**Calculated cohesive energies for crystals that contain oxygen**

We calculated cohesive energies for 7 crystals that contain oxygen. The method was r2SCAN, and the program was VASP. Unlike the other columns, the mean atomic mass follows from the formula and was not calculated.

| crystal | cohesive energy (eV/atom) | mean atomic mass (u) |
|---|---|---|
| K2BiSbO4 (C2) | 3.79 | 59.1 |
| BaBiAsO6 (P312) | 4.35 | 57.5 |
| GaAgO2 (P3m1) | 4.18 | 52.4 |
| SrBiAsO6 (P312) | 4.33 | 51.9 |
| SrO (NiAs type) | 5.19 | 51.8 |
| CaBiAsO6 (P312) | 4.35 | 46.7 |
| Li3Al2GaO6 (Cm) | 5.09 | 20.0 |

For the cohesive energy, K2BiSbO4 marks the low end of the table and SrO the high end. As a tendency, a higher mean atomic mass goes with a lower cohesive energy. The tendency does not hold for BaBiAsO6 and SrBiAsO6. BaBiAsO6 has a higher mean atomic mass (57.5 u vs. 51.9 u). Its cohesive energy is nonetheless higher (4.35 eV/atom vs. 4.33 eV/atom). In the series CaBiAsO6 4.35 eV/atom, SrBiAsO6 4.33 eV/atom, BaBiAsO6 4.35 eV/atom, one element moves down a group. The cohesive energy does not change in one direction throughout.

Calculations of this kind do not show whether all of these crystals can be made. Some exist only on paper.